Band gap and density of crystals that contain hafnium

For 7 crystals that contain hafnium, the band gap and density were calculated with r2SCAN+rVV10 using the unnamed plane-wave code, and the results are given below. The mean atomic mass is not a calculated result but follows directly from the chemical formula.

```
crystal           band gap (eV)  density (g/cm³)  mean atomic mass (u)
HfNb3O8 (Imm2)              0.0             6.77                 48.77
HfZn2SnO6 (R3)              3.1             7.66                 52.40
MgHfN2 (P3m1)               2.8             7.76                 57.70
CaHf2PbO6 (Imm2)            3.8             8.76                 70.03
SrHf2PbO6 (Imm2)            3.9             9.08                 74.78
BaHf2PbO6 (Imm2)            4.1             9.24                 79.75
HfS2 (R-3m)                 1.4             5.47                 80.87
```

The band gap and the density largely increase together: the higher the density, the larger the band gap in most cases. One deviation is found for HfNb3O8 and HfS2. The density is 6.77 g/cm³ for HfNb3O8 and 5.47 g/cm³ for HfS2, while the band gap is 0.0 eV and 1.4 eV, so the band gap of HfNb3O8 is smaller despite its higher density.